**Maximum shift of a host atom, density of states near the Fermi level and defect formation energy in a set of silicon vacancies**

Below you'll find maximum shift of a host atom, density of states near the Fermi level and defect formation energy of 7 silicon vacancies, as calculated with r2SCAN in VASP.

| crystal | crystal structure | defect | max. shift of a host atom (Å) | DOS within 0.4 eV of the Fermi level (states/eV per atom) | defect formation energy (eV) |
|---|---|---|---|---|---|
| Si3C | P3m1 | Si vacancy (next to 1 C), cell of 35 atoms | 0.483 | 0.1 | −0.7 |
| PdPt3Si3Ge | Pm | Si vacancy (next to 2 Pd, 4 Pt and 2 Si), cell of 31 atoms | 0.138 | 0.2 | 0.9 |
| NbSi2C3 | P3m1 | Si vacancy (site 2 of 2), cell of 23 atoms | 0.225 | 0.2 | 5.0 |
| TiTaSi4 | F222 | Si vacancy (14-fold site), cell of 35 atoms | 0.132 | 0.3 | 2.1 |
| TaWMo2Si8 | Pmmm | Si vacancy (next to 4 Mo, 5 Si and 1 Ta), cell of 23 atoms | 0.119 | 0.3 | 2.9 |
| WMo3Si4Ge4 | P4mm | Si vacancy (next to 4 Ge, 5 Mo and 1 Si), cell of 23 atoms | 0.150 | 0.4 | 2.5 |
| Cr6InSi | Pm-3 | Si vacancy, cell of 31 atoms | 0.085 | 0.7 | 4.0 |

The Si vacancy in Cr6InSi has the highest density of states near the Fermi level here (0.7 states/eV per atom), and the Si vacancy in Si3C the lowest (0.1 states/eV per atom). Mostly, the crystals with a higher density of states near the Fermi level show a smaller maximum shift of a host atom. Not every crystal follows the trend. For the Si vacancy in WMo3Si4Ge4 the density of states near the Fermi level is 0.4 states/eV per atom, higher than the 0.3 states/eV per atom of the Si vacancy in TiTaSi4, and still its maximum shift of a host atom (0.150 Å) is larger than that of the Si vacancy in TiTaSi4 (0.132 Å).

All defects here are neutral, with energies given for atoms exchanged with the pure elements.